### Table of Young's modulus, bulk modulus, density and elastic constant C13 for crystals that contain potassium

The table below lists the Young's modulus, bulk modulus, density and elastic constant C13 of 9 crystals that contain potassium, calculated with MACE-MPA-0+D3(BJ) in MACE.

\begin{tabular}{lrrrr}
\hline
crystal & Young's modulus (GPa) & bulk modulus (GPa) & density (g/cm³) & C13 (GPa) \\
\hline
KLaAu4O8 (I-4) & 94.0 & 90 & 9.068 & 68 \\
KLaSn2O6 (P4/mmm) & 217.8 & 158 & 6.260 & 98 \\
K2Hg2SbAs (P-6m2) & 38.7 & 27 & 6.024 & 12 \\
KYSi2O6 (I-42m) & 391.1 & 228 & 4.952 & 163 \\
KBiS2 (R-3m) & 59.4 & 40 & 4.866 & 26 \\
K2PtI4 (P4/mmm) & 16.8 & 11 & 4.462 & 6 \\
K4IrO4 (I4/m) & 36.6 & 37 & 4.234 & 19 \\
KSbS2 (R-3m) & 55.1 & 43 & 3.618 & 31 \\
K4NiPtH4 (P4/mmm) & 23.0 & 17 & 3.507 & 8 \\
\hline
\end{tabular}

The elastic constant C13 ranges from 6 GPa for K2PtI4 to 163 GPa for KYSi2O6. The bulk modulus and the elastic constant C13 place the crystals in the same sequence, without a single exception. The mean elastic constant C13 is 87 GPa over the 4 crystals that contain oxygen and 17 GPa over the rest.